The numbers in this table are calculated, not measured: maximum zone-centre phonon frequency without LO shift and longitudinal speed of sound for 10 crystals of space group Pmmm, from PET-OMat-S runs in UPET.

```json
[
  {"crystal": "CoAgPdPt", "max. phonon at Γ, no LO shift (cm⁻¹)": 209.4, "longitudinal speed of sound (km/s)": 4.125},
  {"crystal": "CsSnI2Cl", "max. phonon at Γ, no LO shift (cm⁻¹)": 106.3, "longitudinal speed of sound (km/s)": 2.331},
  {"crystal": "Ta2Al3Ru3", "max. phonon at Γ, no LO shift (cm⁻¹)": 387.0, "longitudinal speed of sound (km/s)": 5.090},
  {"crystal": "CsPbI2Cl", "max. phonon at Γ, no LO shift (cm⁻¹)": 89.1, "longitudinal speed of sound (km/s)": 2.083},
  {"crystal": "Ni2AuIr", "max. phonon at Γ, no LO shift (cm⁻¹)": 228.0, "longitudinal speed of sound (km/s)": 4.361},
  {"crystal": "MnFeNi5Pt", "max. phonon at Γ, no LO shift (cm⁻¹)": 279.2, "longitudinal speed of sound (km/s)": 5.359},
  {"crystal": "ScCrH2", "max. phonon at Γ, no LO shift (cm⁻¹)": 1442.3, "longitudinal speed of sound (km/s)": 5.301},
  {"crystal": "Zr5TiN6", "max. phonon at Γ, no LO shift (cm⁻¹)": 536.3, "longitudinal speed of sound (km/s)": 7.713},
  {"crystal": "CsGeI2Cl", "max. phonon at Γ, no LO shift (cm⁻¹)": 130.7, "longitudinal speed of sound (km/s)": 2.643},
  {"crystal": "TiCoRuMo", "max. phonon at Γ, no LO shift (cm⁻¹)": 286.1, "longitudinal speed of sound (km/s)": 5.331}
]
```

Longitudinal speed of sound and maximum zone-centre phonon frequency without LO shift tend to go up together here: where the longitudinal speed of sound is higher, the maximum zone-centre phonon frequency without LO shift is mostly higher as well. Not every pair follows it. For MnFeNi5Pt the longitudinal speed of sound is 5.359 km/s and for Ta2Al3Ru3 it is 5.090 km/s, but the maximum zone-centre phonon frequency without LO shift of MnFeNi5Pt (279.2 cm⁻¹) is lower than that of Ta2Al3Ru3 (387.0 cm⁻¹). ScCrH2 and TiCoRuMo sit side by side in longitudinal speed of sound, at 5.301 km/s and 5.331 km/s, but come apart in maximum zone-centre phonon frequency without LO shift, at 1442.3 cm⁻¹ and 286.1 cm⁻¹. Splitting the table: the 3 crystals that contain chlorine average 2.352 km/s in longitudinal speed of sound, the rest 5.326 km/s.